Maximum zone-centre phonon frequency without LO shift, lattice parameter a, density and minimum direct gap for a set of crystals of space group R-3

For 6 crystals of space group R-3 we calculated the maximum zone-centre phonon frequency without LO shift, lattice parameter a, density and minimum direct gap with PBE+D3(BJ), running the unnamed code, and the results are summarised below.

\begin{tabular}{lrrrr}
\hline
crystal & max. phonon at Γ, no LO shift (cm⁻¹) & a (Å) & density (g/cm³) & minimum direct gap (eV) \\
\hline
AlBiO3 & 705.8 & 5.0349 & 6.769 & 3.26 \\
CaAsTe3 & 241.4 & 7.2989 & 5.064 & 0.86 \\
TiBiO3 & 655.8 & 5.4008 & 7.476 & 0.84 \\
SbI3 & 163.9 & 7.3930 & 5.163 & 2.02 \\
Al2O3 & 730.1 & 4.8216 & 3.755 & 5.90 \\
ScCl3 & 349.9 & 6.3512 & 2.437 & 3.83 \\
\hline
\end{tabular}

Sorted by lattice parameter a, the crystals fall in exactly the reverse order to that by maximum zone-centre phonon frequency without LO shift.